# Calculated density of states near the Fermi level and mean nearest-neighbour distance of films that contain copper

Calculations with PBEsol in GPAW supply the density of states near the Fermi level and mean nearest-neighbour distance of the 11 films that contain copper gathered in the following table.

```
crystal         crystal structure                     film  DOS within 0.2 eV of the Fermi level (states/eV per atom)  mean nearest-neighbour distance (Å)
LiBeCuIr(110)               F-43m                    7.8 Å                                                      0.294                               2.3324
Ga2Cu(110)                      –  10 Å, Ga at the surface                                                      0.329                               2.4872
NiCu4Ag2(001)                   –   8 Å, Ag at the surface                                                      0.419                               2.4939
Al3Cu4(100)                  C2/m                   12.7 Å                                                      0.286                               2.5071
Cu3Au2(0001)                    –  10 Å, Au at the surface                                                      0.308                               2.5199
CuSn(10-10)             NiAs type                    3.6 Å                                                      0.513                               2.5336
BaCu2As2(101)                   –   8 Å, As at the surface                                                      0.470                               2.5460
CuAu2(110)                      –   9 Å, Cu at the surface                                                      0.329                               2.5673
CuAuSn2(10-10)              P-3m1                   14.7 Å                                                      0.439                               2.6414
CuSn4(110)                   Ccce                    5.5 Å                                                      0.421                               2.6601
ScInCu2(110)              Heusler                    6.7 Å                                                      0.632                               2.7051
```

As a rule, the density of states near the Fermi level tends to be higher where the mean nearest-neighbour distance is larger. Against this tendency, CuSn4(110) has a larger mean nearest-neighbour distance than CuSn(10-10) (2.6601 Å against 2.5336 Å) but a lower density of states near the Fermi level (0.421 states/eV per atom against 0.513 states/eV per atom). Cu3Au2(0001) and CuSn(10-10) have nearly the same mean nearest-neighbour distance (2.5199 Å and 2.5336 Å) but clearly different densities of states near the Fermi level (0.308 states/eV per atom and 0.513 states/eV per atom).